I ran PBE+D3 calculations in CP2K for 7 crystals of space group P-43m. The table gives their transverse speed of sound, bulk modulus, density and lattice parameter a.

| crystal | transverse speed of sound (km/s) | bulk modulus (GPa) | density (g/cm³) | a (Å) |
|---|---|---|---|---|
| B4SbAs3 | 4.5 | 119.0 | 5.441 | 4.92 |
| Ga4SbP3 | 3.1 | 68.5 | 4.510 | 5.66 |
| Al4SbAs3 | 3.2 | 64.4 | 3.801 | 5.83 |
| Cd4SeS3 | 1.8 | 57.2 | 4.951 | 5.94 |
| Ga4Sb3P | 2.6 | 52.6 | 5.142 | 6.02 |
| Cd4Se3S | 1.6 | 52.5 | 5.340 | 6.07 |
| Cd3HgTe4 | 1.4 | 39.5 | 6.166 | 6.56 |

B4SbAs3 comes out with the highest transverse speed of sound, 4.5 km/s. At the other end is Cd3HgTe4, with 1.4 km/s. Crystals with a higher bulk modulus mostly have a higher transverse speed of sound as well. It is a tendency, not a strict rule.

Ga4SbP3 is one case that doesn't fit. Its bulk modulus of 68.5 GPa is higher than the 64.4 GPa of Al4SbAs3. Its transverse speed of sound of 3.1 km/s is lower than the 3.2 km/s of Al4SbAs3. The mean transverse speed of sound is 1.6 km/s for the 3 crystals that contain cadmium. It is 3.4 km/s for all others.